## Worked example with crystals that contain thallium: minimum direct gaps

Below you will find 7 crystals that contain thallium. Their minimum direct gaps were calculated with HSE06@PBE, and GPAW was the program used. One detail to keep in mind is that the crystal structures were relaxed with r2SCAN+rVV10 before these calculations were made. Strictly speaking, the mean atomic mass is not a result of these calculations but a value that follows from the formula.

```
crystal       structure  mean atomic mass (u)  minimum direct gap (eV)
TlI           CsCl type                 165.6                     2.47
TlI         zinc blende                 165.6                     3.38
TlI           rock salt                 165.6                     2.47
TlI                Cmcm                 165.6                     2.53
TlCl               Cmcm                 119.9                     2.95
TlF                Pbcm                 111.7                     3.80
NbTl3P2Cl2         Fmm2                 104.9                     1.79
```

A first guess might be that mean atomic mass and minimum direct gap go together, but in this table they show no clear relation. The largest minimum direct gap belongs to TlF, at 3.80 eV. At the other end sits NbTl3P2Cl2, whose minimum direct gap of 1.79 eV is the smallest in the table.